# Crystals that contain copper: calculated Drude plasma energy, basal-plane product of resistivity and mean free path and elastic constant C12

The Drude plasma energy, basal-plane product of resistivity and mean free path and elastic constant C12 of 15 crystals that contain copper are listed below. They were computed with the unnamed plane-wave code, using r2SCAN.

```
crystal   structure  Drude plasma energy (eV)  basal-plane product of resistivity and mean free path (×10⁻¹⁶ Ω m²)  C12 (GPa)
GaCuAg         P3m1                      8.64                                                                 7.37       98.7
Cu2AgRu        P3m1                      6.31                                                                 5.99      175.9
CuPdSn2       P-3m1                      7.40                                                                 9.50       95.2
CuAuSn2       P-3m1                      7.89                                                                 9.19       79.3
TiCu         P4/mmm                      6.35                                                                 4.88      152.3
AlCuRu2       I-4m2                      4.10                                                                 8.71      176.3
Al3CoCu        P3m1                      4.75                                                                13.08       81.8
TiAl2Cu      P4/mmm                      4.68                                                                15.33       80.9
LaCu2        P6/mmm                      5.26                                                                 9.97       81.8
CuIr2W       P4/mmm                      7.36                                                                 5.35      133.1
Al2CuAu        P3m1                      6.72                                                                11.31       99.7
Al3NiCu        P3m1                      5.63                                                                13.64       79.5
AlCuIrRu       P4mm                      4.31                                                                 7.81      166.8
CuAg2Sn       I-4m2                      6.62                                                                12.56       79.3
CaCu5        P6/mmm                      6.59                                                                12.29       71.6
```

Crystals with a higher elastic constant C12 mostly have a smaller basal-plane product of resistivity and mean free path. There are exceptions. AlCuRu2 and CuIr2W go against this tendency. The elastic constant C12 of AlCuRu2 is higher, 176.3 GPa against 133.1 GPa. Yet its basal-plane product of resistivity and mean free path is larger, 8.71 ×10⁻¹⁶ Ω m² against 5.35 ×10⁻¹⁶ Ω m². Al3CoCu and CuAuSn2 also depart from the trend. With 81.8 GPa, Al3CoCu has a higher elastic constant C12 than CuAuSn2, which has 79.3 GPa. The basal-plane product of resistivity and mean free path of Al3CoCu (13.08 ×10⁻¹⁶ Ω m²) is still larger than the basal-plane product of resistivity and mean free path of CuAuSn2 (9.19 ×10⁻¹⁶ Ω m²).